Listed below are the longitudinal speed of sound and elastic constant C33 of 14 crystals of space group P3m1 that contain sulfur. All values were calculated with PBEsol in VASP.

```
crystal     longitudinal speed of sound (km/s)  C33 (GPa)
Be3Cd3Se5S                                 4.3     147.39
Zn3TeS2                                    4.6     124.15
Zn2Hg2TeS3                                 3.5     112.33
MgSnPbS3                                   4.4     102.52
Zn5CdTe5S                                  3.8     101.35
Hg3SeS2                                    3.2      89.48
CdHgSeS                                    3.4      88.36
ZnHg2Te2S                                  3.1      86.13
Cd3TeS2                                    3.7      85.19
Hg3TeS2                                    3.0      84.20
Mg3CdTeS3                                  4.6      76.52
Hg3Te2S                                    2.8      75.74
MgHg2Te2S                                  3.1      70.01
HgPb2TeS2                                  2.2      27.39
```

Where the elastic constant C33 is higher, the longitudinal speed of sound is mostly higher as well. One exception is Zn2Hg2TeS3, whose elastic constant C33 (112.33 GPa) is higher than that of Mg3CdTeS3 (76.52 GPa) while its longitudinal speed of sound (3.5 km/s) is lower than that of Mg3CdTeS3 (4.6 km/s). The mean longitudinal speed of sound is 3.0 km/s for the 8 crystals that contain mercury and 4.2 km/s for the others.